Calculated maximum zone-centre phonon frequency without LO shift, mean nearest-neighbour distance and density across crystals that contain calcium

Below are 9 crystals that contain calcium. For each one the table gives the maximum zone-centre phonon frequency without LO shift, mean nearest-neighbour distance and density, as calculated with PET-OMat-S in UPET.

| crystal | max. phonon at Γ, no LO shift (cm⁻¹) | mean nearest-neighbour distance (Å) | density (g/cm³) |
|---|---|---|---|
| CaMg2Sb2 (P-3m1) | 238.18 | 2.9524 | 3.8 |
| CaFe2As2 (I4/mmm) | 308.67 | 2.4857 | 6.1 |
| Ba3CaP2O (P4/mmm) | 317.40 | 2.7365 | 3.6 |
| CaSiGe (R3m) | 319.36 | 2.6994 | 3.3 |
| CaTiCo10 (P6/mmm) | 342.13 | 2.4615 | 7.1 |
| Ca3TeC (Pm-3m) | 348.82 | 2.7213 | 3.4 |
| CaGaNi2Si (I4mm) | 359.41 | 2.4746 | 5.2 |
| CaWPb2O6 (Fm-3m) | 825.92 | 2.1828 | 8.2 |
| Ca2CoWO6 (Fm-3m) | 877.26 | 2.1134 | 5.6 |

There is a general tendency for the maximum zone-centre phonon frequency without LO shift to be lower in crystals whose mean nearest-neighbour distance is larger. Exceptions exist. For Ca3TeC, the mean nearest-neighbour distance is 2.7213 Å and the maximum zone-centre phonon frequency without LO shift 348.82 cm⁻¹, for CaFe2As2 they are 2.4857 Å and 308.67 cm⁻¹, so the mean nearest-neighbour distance of Ca3TeC is larger while its maximum zone-centre phonon frequency without LO shift is higher. For maximum zone-centre phonon frequency without LO shift, the extremes are Ca2CoWO6 (877.26 cm⁻¹), with the highest value, and CaMg2Sb2 (238.18 cm⁻¹), with the lowest value.